**Crystals of three elements: computed static permittivity and mean nearest-neighbour distance**

The static permittivity and mean nearest-neighbour distance given below were computed for 11 crystals of three elements at the LDA level, with the unnamed plane-wave code used for all runs.

```
crystal,structure,static relative permittivity,mean nearest-neighbour distance (Å)
Ba4ICl7,Pm,10,3.07
Rb2TeBr6,Fm-3m,11,2.90
MgZnSe2,P3m1,9,2.44
CsCaH3,cubic perovskite,10,2.42
Na3ClO,Pm-3m,15,2.37
Al3AsP2,P3m1,11,2.37
GaAlP2,P-4m2,12,2.34
ZrHfO4,P4/mmm,36,2.17
Ga2BP3,Cc,12,2.08
HfSnO4,Cmmm,17,2.06
AlGaO3,R3c,12,1.87
```

In terms of mean nearest-neighbour distance, Ba4ICl7 comes out on top with 3.07 Å, and AlGaO3 at the bottom with 1.87 Å. Mean nearest-neighbour distance and static permittivity run roughly against each other: the crystals with a larger mean nearest-neighbour distance mostly have a lower static permittivity. A counterexample is given by ZrHfO4 and AlGaO3. Although ZrHfO4 has the larger mean nearest-neighbour distance (2.17 Å against 1.87 Å), a higher static permittivity is obtained for it (36 against 12).